Calculated density, basal-plane Drude plasma energy, volume per atom and product of resistivity and mean free path of crystals that contain germanium

The table below lists the density, basal-plane Drude plasma energy, volume per atom and product of resistivity and mean free path of 7 crystals that contain germanium, all of which were calculated with r2SCAN in the unnamed code.

```
crystal     structure  density (g/cm³)  basal-plane Drude plasma energy (eV)  volume per atom (Å³)  resistivity × mean free path (×10⁻¹⁶ Ω m²)
LiAgGe       P6_3/mmc             6.17                                 5.865                16.811                                       11.51
WMoGe            P3m1            12.48                                 4.213                15.628                                       12.75
HfNbGe2        P4/mmm             9.16                                 4.118                18.886                                       13.32
ZrTaGe2        P4/mmm             9.11                                 4.239                19.015                                       13.97
HfTiGe         P4/nmm             9.06                                 4.382                18.271                                       14.20
TiGeSb         P4/nmm             7.13                                 4.676                18.810                                       17.00
Ni2Ru2SiGe       P4mm             9.18                                 3.246                12.674                                       18.38
```

Looking across the table, the basal-plane Drude plasma energy and the density mostly move in opposite directions, so that a higher basal-plane Drude plasma energy usually comes with a lower density. This tendency does not hold everywhere. WMoGe has a higher basal-plane Drude plasma energy than HfNbGe2 (4.213 eV against 4.118 eV), yet its density of 12.48 g/cm³ is higher than the 9.16 g/cm³ of HfNbGe2.

Of all the entries, WMoGe shows the highest density, namely 12.48 g/cm³, and LiAgGe the lowest, namely 6.17 g/cm³. Although the basal-plane Drude plasma energy of WMoGe (4.213 eV) is very close to that of ZrTaGe2 (4.239 eV), the two differ clearly in density, with 12.48 g/cm³ against 9.11 g/cm³.